7 films that contain sulfur listed. Their net spin moment per atom and mean nearest-neighbour distance were calculated with LDA, run in the unnamed plane-wave code.

```
crystal,crystal structure,film,net moment per atom (μB),mean nearest-neighbour distance (Å)
Hf2V2SO7(010),–,"13 Å, S at the surface",0.157,1.9709
MnNiS2(10-10),R-3m,3.8 Å,0.334,2.1083
Mn2SO3(100),–,"9 Å, S at the surface",0.966,1.8930
MnZnS2(110),–,"7 Å, Mn at the surface",1.090,2.4181
Mg2MnZn3S6(110),–,"7 Å, Mg at the surface",0.386,2.4361
MnZn3Sn2S6(110),–,"7 Å, Sn at the surface",0.366,2.4711
Ba2MnZn3S6(110),–,"7 Å, Ba at the surface",0.367,2.4920
```

Checked mean nearest-neighbour distance against net spin moment per atom. No clear relation in this set. Mean nearest-neighbour distance is almost equal for MnZnS2(110) and Mg2MnZn3S6(110), at 2.4181 Å and 2.4361 Å. But net spin moment per atom is 1.090 μB for MnZnS2(110) and 0.386 μB for Mg2MnZn3S6(110). Largest value of net spin moment per atom is for MnZnS2(110) (1.090 μB). Smallest is for Hf2V2SO7(010) (0.157 μB).